**Densities of states near the Fermi level of crystals that contain sulfur**

We report the densities of states near the Fermi level of 18 crystals that contain sulfur. The values were obtained from revTPSS calculations in VASP. The calculations used structures that had previously been relaxed with PBE+D3(BJ). The calculations do not provide the mean atomic mass. It is obtained from the formula of each crystal.

| crystal | structure | mean atomic mass (u) | DOS within 0.2 eV of the Fermi level (states/eV per atom) |
|---|---|---|---|
| NaLiNbS2 | P3m1 | 37.39 | 0.43 |
| GaS | zinc blende | 50.89 | 0.79 |
| TiSeS | P-3m1 | 52.97 | 0.26 |
| Nb2SeS3 | P3m1 | 60.16 | 0.87 |
| ReMo2S6 | Cm | 63.39 | 0.47 |
| NbInSe2S2 | Pm | 71.63 | 0.26 |
| SnSeS | R3m | 76.58 | 0.31 |
| VPtSe2S2 | P-3m1 | 78.01 | 0.52 |
| ReWSeS3 | P3m1 | 90.87 | 0.46 |
| Re2SeS3 | P3m1 | 91.26 | 0.75 |
| TaSeS | P-6m2 | 97.33 | 0.78 |
| TaSeS | P6_3mc | 97.33 | 0.78 |
| TaWSe2S2 | P-6m2 | 97.81 | 0.45 |
| TaWSe2S2 | P3m1 | 97.81 | 0.42 |
| TaReSe2S2 | P-6m2 | 98.20 | 0.72 |
| ReSeS | R3m | 99.08 | 0.67 |
| ReSeS | P6_3mc | 99.08 | 0.71 |
| TaMoTe2S2 | P-6m2 | 99.37 | 0.57 |

ReWSeS3 and Re2SeS3 have nearly the same mean atomic mass, 90.87 u and 91.26 u, but their density of states near the Fermi level differs clearly, 0.46 states/eV per atom against 0.75 states/eV per atom. The density of states near the Fermi level does not follow the mean atomic mass in any clear way here.